## Calculated maximum zone-centre phonon frequency without LO shift, volume per atom and density of crystals that contain mercury

The table lists the maximum zone-centre phonon frequency without LO shift, volume per atom and density of 9 crystals that contain mercury. All values were calculated with PET-OMat-S in UPET 0.3.1.

```
crystal      structure  max. phonon at Γ, no LO shift (cm⁻¹)  volume per atom (Å³)  density (g/cm³)
Mn2HgS3           Imm2                                287.07                  23.7             4.75
MgHgS2             R3m                                315.80                  24.9             4.81
KNdMgHg          F-43m                                171.84                  31.2             5.43
Mn2HgTe3          Imm2                                179.88                  33.4             5.74
Mg2Hg4Te3S3       P3m1                                263.26                  30.5             6.04
HgPbS2            P3m1                                242.33                  31.4             6.24
Hg5Te2S3         I-4m2                                225.32                  30.7             7.32
Ba3Hg3As2P         P-6                                157.34                  29.7             7.43
NaHg2           P6/mmm                                126.56                  26.2             8.97
```

A higher maximum zone-centre phonon frequency without LO shift usually means a lower density in this table. The link is a tendency, not an exact one. An exception appears with HgPbS2 and KNdMgHg. Of the two, HgPbS2 has the higher maximum zone-centre phonon frequency without LO shift: 242.33 cm⁻¹ versus 171.84 cm⁻¹. Its density, however, is higher: 6.24 g/cm³ versus 5.43 g/cm³. The highest maximum zone-centre phonon frequency without LO shift in the table is that of MgHgS2. The lowest is that of NaHg2. The mean maximum zone-centre phonon frequency without LO shift is 266.76 cm⁻¹ for the 5 crystals that contain sulfur. It is 158.91 cm⁻¹ for the others.